For 10 point defects in crystals that contain indium, the maximum gap near the Fermi level and substitution energy given here were obtained from r2SCAN calculations carried out with GPAW.

```
crystal,crystal structure,defect,max. gap near the Fermi level (eV),substitution energy (eV)
GaInCuAgSe4,I-4,"Zn-doped, cell of 32 atoms",0.48,0.39
Al2GaInSb4,Amm2,"Cd-doped, cell of 32 atoms",0.69,0.56
In4AsP3,R3m,"Cd-doped, cell of 32 atoms",0.70,1.13
In2AsP,P3m1,"Fe-doped, cell of 36 atoms",0.25,1.44
In5As2P3,Imm2,"Pb-doped, cell of 30 atoms",0.24,1.53
AlGa2InAs4,Pm,"Hg-doped, cell of 32 atoms",0.52,1.68
ScInN2,P2/m,"S-doped, cell of 24 atoms",1.80,1.83
AlInAs2,P-4m2,"Ge-doped, cell of 32 atoms",0.74,2.09
YScInN3,Cm,"C-doped, cell of 24 atoms",0.88,3.72
Al5InN6,Cm,"Sn-doped, cell of 36 atoms",2.54,5.30
```

The substitution energy is highest for Sn-doped Al5InN6, at 5.30 eV, and lowest for Zn-doped GaInCuAgSe4, at 0.39 eV. There is a general tendency for the substitution energy to be higher in crystals whose maximum gap near the Fermi level is larger. The tendency does not hold for every pair. Cd-doped Al2GaInSb4 has the larger maximum gap near the Fermi level (0.69 eV against 0.24 eV for Pb-doped In5As2P3), yet its substitution energy of 0.56 eV is lower than that of Pb-doped In5As2P3, at 1.53 eV. The comparison of Cd-doped In4AsP3 with Hg-doped AlGa2InAs4 yields an exception too, because the maximum gap near the Fermi level of Cd-doped In4AsP3 is larger (0.70 eV against 0.52 eV) and yet its substitution energy is lower, 1.13 eV as opposed to 1.68 eV for Hg-doped AlGa2InAs4. The 3 crystals that contain nitrogen have a mean substitution energy of 3.62 eV, while the remaining ones average 1.26 eV. The energies listed are for neutral defects, where atoms are exchanged with the pure elements.